**Computed mean nearest-neighbour distance and Fermi velocity of some crystals that contain antimony**

The table below lists the mean nearest-neighbour distance and Fermi velocity of 6 crystals that contain antimony, as calculated with PBE+rVV10L in VASP.

```
crystal           mean nearest-neighbour distance (Å)  mean Fermi velocity (×10⁵ m/s)
SnSb (rock salt)                                 3.08                            13.3
GaInSb2 (C222)                                   2.91                            10.6
GaAlSb2 (C222)                                   2.84                            10.2
CdSnSb2 (P3m1)                                   2.82                             3.3
AlSb (Pmmn)                                      2.80                             8.8
PdSb (NiAs type)                                 2.77                             8.2
```

The mean nearest-neighbour distance ranges from 2.77 Å for PdSb to 3.08 Å for SnSb. On the whole, the mean nearest-neighbour distance is larger where the Fermi velocity is higher, though the tendency is not without exceptions. The tendency has exceptions. One is AlSb, which has a higher Fermi velocity than CdSnSb2 (8.8 ×10⁵ m/s against 3.3 ×10⁵ m/s) but a mean nearest-neighbour distance of 2.80 Å, smaller than the 2.82 Å of CdSnSb2.